Here are 8 single layers that contain iodine with their band gap and mean nearest-neighbour distance. The values come from LDA calculations run in Quantum ESPRESSO 7.5.

| crystal | band gap (eV) | mean nearest-neighbour distance (Å) |
|---|---|---|
| FeCoPI | 0.000 | 2.21 |
| ZrHfI2N2 | 0.734 | 2.43 |
| LiFeI4 | 0.000 | 2.68 |
| MgIBr | 3.403 | 2.73 |
| PbIF | 2.204 | 2.76 |
| Al2GePbI2 | 0.000 | 2.80 |
| I | 0.000 | 3.15 |
| PbI2 | 2.381 | 3.18 |

Mean nearest-neighbour distance and band gap don't follow each other in any obvious way here. A similar mean nearest-neighbour distance doesn't mean a similar band gap. I has 3.15 Å and PbI2 has 3.18 Å, but their band gap comes out at 0.000 eV and 2.381 eV.